Formation energy, elastic constant C44 and shear modulus of crystals that contain sodium

Below are 18 crystals that contain sodium with their formation energy, elastic constant C44 and shear modulus. All values were calculated with SevenNet-l3i5 using SevenNet 0.13.0.

| crystal | formation energy (eV/atom) | C44 (GPa) | shear modulus (GPa) |
|---|---|---|---|
| Na3CaBiSe4 (P-43m) | -0.85 | 4.99 | 6.6 |
| NaLiS2 (P6_3/mmc) | -0.82 | 7.81 | 4.5 |
| NaLiBi2O6 (R3) | -1.17 | 9.26 | 20.7 |
| NaEuCd2 (P4/mmm) | -0.19 | 9.98 | 8.2 |
| NaBeAs (P6_3/mmc) | -0.41 | 11.02 | 24.4 |
| NaAlSi (P4/nmm) | -0.12 | 12.93 | 14.5 |
| NaCuF2 (P4/mmm) | -1.82 | 18.24 | 14.1 |
| Na6Se2ClO8F (Fm-3m) | -1.58 | 22.08 | 20.1 |
| NaScPd6O8 (Pm-3) | -1.03 | 22.09 | 31.6 |
| NaLaIrO4 (I4mm) | -1.83 | 27.21 | 41.2 |
| Na4LiF5 (R-3m) | -2.78 | 29.98 | 25.8 |
| NaLi2F3 (I4/mmm) | -2.85 | 31.81 | 32.5 |
| Ba6Na2BiSbO12 (R-3) | -2.18 | 35.03 | 38.4 |
| NaLi4F5 (I4/mmm) | -2.89 | 38.20 | 35.9 |
| NaLiTi4O6 (P-3m1) | -2.50 | 50.18 | 42.0 |
| Na2TaNbO6 (P4/mmm) | -2.51 | 66.80 | 98.7 |
| NaTi2BiO6 (P4/mmm) | -2.38 | 68.12 | 76.0 |
| NaLaTi2O6 (P4/mmm) | -3.04 | 76.68 | 86.3 |

As a tendency, a higher elastic constant C44 goes with a higher shear modulus. NaCuF2 and NaLiBi2O6 run against this: NaCuF2 has the higher elastic constant C44 (18.24 GPa against 9.26 GPa), yet its shear modulus is lower, 14.1 GPa against 20.7 GPa. The shear modulus of Na2TaNbO6 is the highest in the table, at 98.7 GPa, and that of NaLiS2 the lowest, at 4.5 GPa. Crystals that contain titanium (3 in the table) average 68.1 GPa in shear modulus, and the rest 27.8 GPa. These results say nothing about whether every crystal listed can be made, and some of them exist only on paper.